We calculate the ionisation energy, band gap and electron affinity of 10 sheets that contain iodine with HSE06 in VASP 6.6.1, and the table below gives the results. These calculations start from structures that we relax beforehand with PBE+D3(BJ).

| crystal | form | ionisation energy (eV) | band gap (eV) | electron affinity (eV) |
|---|---|---|---|---|
| InAgI4 | 2 layers | 6.27 | 1.463 | 4.811 |
| SbI3 | 2 layers | 6.49 | 2.681 | 3.812 |
| CuI | 4 layers | 5.57 | 2.949 | 2.624 |
| CdPbI4 | 2 layers | 6.65 | 3.048 | 3.604 |
| AgI | single layer | 6.36 | 3.123 | 3.233 |
| CdI2 | 3 layers | 6.92 | 3.276 | 3.640 |
| BiI3 | single layer | 7.09 | 3.307 | 3.784 |
| PbI2 | single layer | 6.91 | 3.341 | 3.567 |
| MgI2 | single layer | 7.03 | 4.597 | 2.434 |
| LaIO | 2 layers | 7.15 | 4.669 | 2.481 |

InAgI4 has the largest electron affinity in the table, 4.811 eV, and MgI2 has the smallest electron affinity, 2.434 eV. The electron affinity tends to fall as the band gap rises: where the band gap is larger, the electron affinity is mostly smaller. BiI3 and CuI go against this tendency. The band gap of BiI3 is larger (3.307 eV against 2.949 eV), yet its electron affinity is larger (3.784 eV against 2.624 eV).